The following table contains calculated values of substitution energy, density of states near the Fermi level and distance to the site's neighbours for 20 aluminium-doped crystals. The calculations were carried out in the unnamed code with PBEsol.

| crystal | crystal structure | defect | substitution energy (eV) | DOS within 0.4 eV of the Fermi level (states/eV per atom) | mean distance to neighbours (Å) |
|---|---|---|---|---|---|
| NbB | Cmcm | Al-doped, cell of 28 atoms | 2.77 | 0.3 | 2.10 |
| Sr2Ni2SiGe | Pmm2 | Al-doped, cell of 24 atoms | 0.89 | 0.8 | 2.40 |
| NbSiAs | P4/nmm | Al-doped, cell of 24 atoms | 0.86 | 0.3 | 2.81 |
| Mo5Si3 | I4/mcm | Al-doped, cell of 48 atoms | 0.77 | 0.6 | 2.58 |
| WMoSi4C6 | P3m1 | Al-doped, cell of 48 atoms | 0.68 | 0.3 | 2.00 |
| Ti3SiC2 | P6_3/mmc | Al-doped, cell of 48 atoms | 0.52 | 0.3 | 2.74 |
| Th2Sn3Bi3 | R-3m | Al-doped, cell of 32 atoms | 0.44 | 0.6 | 3.34 |
| CaRu4Sn6 | I-42m | Al-doped, cell of 33 atoms | 0.43 | 0.8 | 2.62 |
| Sb | R-3m | Al-doped, cell of 32 atoms | 0.36 | 0.3 | 2.97 |
| VW2Si3Ge3 | Cm | Al-doped, cell of 27 atoms | 0.33 | 0.3 | 2.66 |
| GeSn2Te4 | P-1 | Al-doped, cell of 35 atoms | −0.26 | 0.4 | 2.86 |
| ThInNi | P-62m | Al-doped, cell of 27 atoms | −0.26 | 0.6 | 3.00 |
| Nb3In | Pm-3n | Al-doped, cell of 32 atoms | −0.71 | 1.3 | 2.86 |
| Fe2Ni | Immm | Al-doped, cell of 27 atoms | −0.79 | 1.0 | 2.53 |
| KNi2Se2 | I4/mmm | Al-doped, cell of 25 atoms | −0.85 | 0.9 | 2.45 |
| Si2Ge2SnC | Cm | Al-doped, cell of 36 atoms | −0.93 | 0.2 | 2.32 |
| Mo3Sn | Pm-3n | Al-doped, cell of 32 atoms | −1.07 | 0.6 | 2.77 |
| Cd2SnSeS2 | I4mm | Al-doped, cell of 30 atoms | −1.18 | 0.1 | 2.50 |
| FeCo3Ni3Pt | P-4m2 | Al-doped, cell of 32 atoms | −1.52 | 1.1 | 2.57 |
| TiIrO4 | Cmmm | Al-doped, cell of 24 atoms | −5.75 | 0.4 | 1.91 |

The largest distance to the site's neighbours in the table is found for Al-doped Th2Sn3Bi3 (3.34 Å), and the smallest distance to the site's neighbours for Al-doped TiIrO4 (1.91 Å). From these values, no clear connection between density of states near the Fermi level and distance to the site's neighbours can be drawn.

Neutral defects are assumed, and the defect energies are calculated for atoms exchanged with the pure elements.